# Crystals of two elements and their c-axis Drude plasma energy, density of states near the Fermi level and electron mean free path at 300 K

We consider 13 crystals of two elements. Their c-axis Drude plasma energy, density of states near the Fermi level and electron mean free path at 300 K were calculated with the unnamed code at the r2SCAN level and are listed below.

| crystal | structure | c-axis Drude plasma energy (eV) | DOS within 0.2 eV of the Fermi level (states/eV per atom) | electron mean free path at 300 K (nm) |
|---|---|---|---|---|
| NiCu3 | I4/mmm | 6.5 | 0.44 | 37 |
| CuAg2 | I4/mmm | 8.9 | 0.28 | 34 |
| InPd5 | R32 | 3.8 | 0.73 | 16 |
| Al5Ag | P4/mmm | 7.4 | 0.34 | 16 |
| ZrH2 | I4/mmm | 3.8 | 0.20 | 15 |
| SnAs | I4mm | 2.5 | 0.25 | 13 |
| WMo3 | P4/mmm | 7.4 | 0.48 | 13 |
| PdRu | P4/nmm | 5.2 | 1.00 | 7 |
| TiW2 | I4/mmm | 4.4 | 0.93 | 6 |
| Pt2Rh | I4/mmm | 7.9 | 1.85 | 4 |
| CuIr | P4/mmm | 6.2 | 1.49 | 3 |
| Pd5Mo | P-62m | 3.2 | 0.94 | 3 |
| PtIr | WC type | 7.2 | 1.66 | 2 |

- The density of states near the Fermi level is highest for Pt2Rh, at 1.85 states/eV per atom, and lowest for ZrH2, at 0.20 states/eV per atom.
- A tendency can be seen in the table: a higher density of states near the Fermi level mostly comes with a shorter electron mean free path at 300 K.
- Compare NiCu3 with ZrH2. The density of states near the Fermi level is higher for NiCu3 (0.44 states/eV per atom, against 0.20 states/eV per atom), while the electron mean free path at 300 K of NiCu3 is longer (37 nm, against 15 nm).